# Calculated mean nearest-neighbour distance and minimum direct gap of films with (11-20) faces that contain sulfur

Here we collect calculated mean nearest-neighbour distance and minimum direct gap for 12 films with (11-20) faces that contain sulfur. The calculations used PBEsol and were run in VASP.

| crystal | crystal structure | film | mean nearest-neighbour distance (Å) | minimum direct gap (eV) |
|---|---|---|---|---|
| YTlS2(11-20) | R-3m | 7.9 Å | 2.71 | 2.16 |
| ScInTeS(11-20) | – | 7 Å, Te at the surface | 2.68 | 0.79 |
| Cd4Te2SeS(11-20) | R3m | 8.8 Å | 2.62 | 1.37 |
| BaAg2S2(11-20) | P-3m1 | 8.6 Å | 2.61 | 1.07 |
| Cd2SeS(11-20) | R3m | 6.3 Å | 2.51 | 1.60 |
| HgS(11-20) | wurtzite | 8.3 Å | 2.48 | 0.94 |
| InAgTeS(11-20) | R3m | 4.0 Å | 2.41 | 2.61 |
| Mg2Zn3Se2S3(11-20) | R3m | 5.9 Å | 2.34 | 2.63 |
| Zn2SeS(11-20) | R3m | 7.8 Å | 2.30 | 2.18 |
| MgBeHgS3(11-20) | P3m1 | 3.9 Å | 2.20 | 2.48 |
| YCuSO(11-20) | R3m | 7.6 Å | 2.14 | 1.82 |
| Be4CdSe2S3(11-20) | R3m | 7.2 Å | 2.11 | 2.70 |

Crystals with a larger mean nearest-neighbour distance mostly have a smaller minimum direct gap, though this is a tendency and not a strict rule. The trend does not hold for YTlS2(11-20) and HgS(11-20). The mean nearest-neighbour distance is 2.71 Å for YTlS2(11-20) and 2.48 Å for HgS(11-20), while the minimum direct gap is 2.16 eV and 0.94 eV respectively, so the minimum direct gap of YTlS2(11-20) is larger. The mean nearest-neighbour distance ranges from 2.11 Å for Be4CdSe2S3(11-20) to 2.71 Å for YTlS2(11-20).